Phosphorus-doped crystals that contain sulfur: calculated change in volume per atom and distance to the site's neighbours

For each of 12 phosphorus-doped crystals that contain sulfur, we calculated the change in volume per atom and distance to the site's neighbours with PBE, using the unnamed plane-wave code.

| crystal | crystal structure | defect | change in volume (%) | mean distance to neighbours (Å) |
|---|---|---|---|---|
| Zr2Sn2SeS7 | Cm | P-doped, cell of 24 atoms | 1.815 | 2.67 |
| Al2S3 | P6_1 | P-doped, cell of 30 atoms | 0.798 | 2.41 |
| HfSn3S8 | R-3m | P-doped, cell of 48 atoms | 0.579 | 2.61 |
| KYS2 | R-3m | P-doped, cell of 52 atoms | 0.341 | 2.83 |
| MgCdS2 | P3m1 | P-doped, cell of 36 atoms | 0.205 | 2.53 |
| GaCuS2 | Cm | P-doped, −1% biaxial strain in the (10-10) plane, cell of 32 atoms | -0.052 | 2.23 |
| CuAsS | Pnma | P-doped, cell of 24 atoms | -0.053 | 2.26 |
| CsFeS2 | Immm | P-doped, cell of 32 atoms | -0.295 | 2.14 |
| ZnCr2S4 | spinel | P-doped, cell of 28 atoms | -0.399 | 2.37 |
| Pb4SeS3 | R-3m | P-doped, cell of 32 atoms | -0.797 | 2.94 |
| Cd8TeSe3S4 | Pm | P-doped, cell of 32 atoms | -1.047 | 2.52 |
| Sn4TeSe2S5 | Cm | P-doped, cell of 24 atoms | -1.995 | 2.64 |

P-doped Sn4TeSe2S5 and P-doped Zr2Sn2SeS7 mark the lower and upper limits of the change in volume per atom, with -1.995 % and 1.815 % respectively. No clear relation between distance to the site's neighbours and change in volume per atom shows up in this table. Although the distance to the site's neighbours of P-doped HfSn3S8 (2.61 Å) is close to that of P-doped Sn4TeSe2S5 (2.64 Å), their change in volume per atom differs clearly, at 0.579 % and -1.995 %.